**Calculated change in volume per atom and distance to the site's neighbours of point defects in crystals that contain phosphorus**

Using Quantum ESPRESSO 7.5 with PBEsol, I obtained change in volume per atom and distance to the site's neighbours for 16 point defects in crystals that contain phosphorus. These are listed in the table.

```
crystal,crystal structure,defect,change in volume (%),mean distance to neighbours (Å)
GaTlAsP,Pmm2,"25% C, −0.75% biaxial strain in the (001) plane",-3.436,2.1742
BeSiP2,R3m,14.3% B,-3.054,2.0212
PtP2,Pa-3,"Co-doped, cell of 24 atoms",-2.096,2.2546
V2PC,P6_3/mmc,25% Cr,-1.480,1.9922
In4As3P,P-4m2,"Cd-doped, cell of 32 atoms",-0.397,2.5844
Y2PCl3,P4/mmm,"O-doped, cell of 24 atoms",-0.250,2.6929
Sr2PH,P3m1,"Ba-doped, cell of 36 atoms",0.603,3.0668
GaIn3P4,P-43m,"S-doped, cell of 32 atoms",0.978,2.5807
Al2PN,P3m1,"Sn-doped, +1% biaxial strain in the (0001) plane, cell of 36 atoms",1.260,2.1467
Ga2In3As4P,R3m,"Pb-doped, cell of 30 atoms",1.479,2.6927
In2AsP,Cm,"25% Se, −1.5% biaxial strain in the (10-10) plane",2.701,2.7101
AlBPN,P3m1,"Ge-doped, cell of 36 atoms",2.910,1.9448
CaCuP,P6_3/mmc,25% Ge,3.445,2.3081
BP,zinc blende,"In-doped, cell of 54 atoms",3.615,2.3068
AlGa2PN2,Cm,25% Hg,4.204,2.2993
Ga3PO7,R3m,"Cl-doped, cell of 33 atoms",5.301,2.0586
```

Within this set, the distance to the site's neighbours does not follow the change in volume per atom in any recognizable manner.